Computed densities of states near the Fermi level, crystals that contain iridium

Calculations with PBE in SIESTA gave the densities of states near the Fermi level of the 10 crystals that contain iridium in this table. Before these calculations, the crystal structures were relaxed with LDA. The mean atomic mass needs no calculation of the crystal. The formula gives it.

```
crystal,structure,DOS within 0.2 eV of the Fermi level (states/eV per atom),mean atomic mass (u)
ZrGaIr4,F-43m,0.9,154.97
IrWO4,Cmmm,0.3,73.34
CoIr,R-3m,1.3,125.58
Al6CuIr,P-6m2,0.3,52.21
ZrAgIr4,F-43m,1.1,161.33
V3Ir,Pm-3n,0.6,86.26
YIr2Si2,I4/mmm,0.3,105.90
MnIr,P4/mmm,0.9,123.58
Mn3Ir,P6_3/mmc,1.0,89.26
Al6CuIrMo,I4mm,0.4,57.07
```

As a tendency, the density of states near the Fermi level is higher where the mean atomic mass is higher. An exception: YIr2Si2 has a higher mean atomic mass than V3Ir (105.90 u against 86.26 u), and still its density of states near the Fermi level of 0.3 states/eV per atom is lower than that of V3Ir, 0.6 states/eV per atom.